Using VASP and the PBEsol method, we computed the density of states near the Fermi level and shear modulus for 8 elemental crystals, and the table gathers them in one place.

```
crystal        DOS within 0.2 eV of the Fermi level (states/eV per atom)  shear modulus (GPa)
Pb (diamond)                                                         0.3                  8.9
Bi (R-3m)                                                            0.1                 14.6
As (R-3m)                                                            0.4                 38.8
As (Pm-3m)                                                           0.4                 40.1
Cu (P6_3/mmc)                                                        0.3                 57.2
Cu (fcc)                                                             0.3                 58.8
Ir (R-3m)                                                            1.1                191.8
Fe (hcp)                                                             1.2                201.6
```

As a rule of thumb, the shear modulus follows the density of states near the Fermi level here. A crystal whose density of states near the Fermi level is higher mostly has a shear modulus that is higher. Compare As (R-3m) and Cu (fcc): the density of states near the Fermi level is higher for As (R-3m) (0.4 states/eV per atom, against 0.3 states/eV per atom), while the shear modulus is lower (38.8 GPa, against 58.8 GPa). No crystal here exceeds Fe in density of states near the Fermi level, which reaches 1.2 states/eV per atom, and none falls below Bi, at 0.1 states/eV per atom.